The table covers 10 crystals that contain titanium. Each row gives the degree of spin polarisation near the Fermi level, density of states near the Fermi level and net spin moment per atom as calculated with PBE in GPAW. The crystal structures were relaxed with PBEsol beforehand, and these calculations use those geometries.

| crystal | degree of spin polarisation (%) | DOS within 0.2 eV of the Fermi level (states/eV per atom) | net moment per atom (μB) |
|---|---|---|---|
| Ti2Si3Sn2C3 (P3m1) | 14.49 | 0.54 | 0.07 |
| TiAl2BiO6 (P4/mmm) | 99.96 | 0.22 | 0.10 |
| TiCu2Au (P4/mmm) | 24.65 | 0.76 | 0.14 |
| TiHClO (Pmm2) | 3.63 | 0.38 | 0.27 |
| Ti3InO6 (R3) | 56.19 | 0.51 | 0.28 |
| TiOF (R-3m) | 98.44 | 0.71 | 0.33 |
| TiCrCN (R3m) | 43.03 | 0.70 | 0.43 |
| TiCr2MoN4 (P2/m) | 19.80 | 0.49 | 0.50 |
| TiMnGa2 (Cmmm) | 4.17 | 0.64 | 0.54 |
| TiFeO3 (R-3) | 100.00 | 0.39 | 0.80 |

The density of states near the Fermi level ranges from 0.22 states/eV per atom for TiAl2BiO6 up to 0.76 states/eV per atom for TiCu2Au. Sorting by density of states near the Fermi level does not put the degree of spin polarisation near the Fermi level in any recognizable order.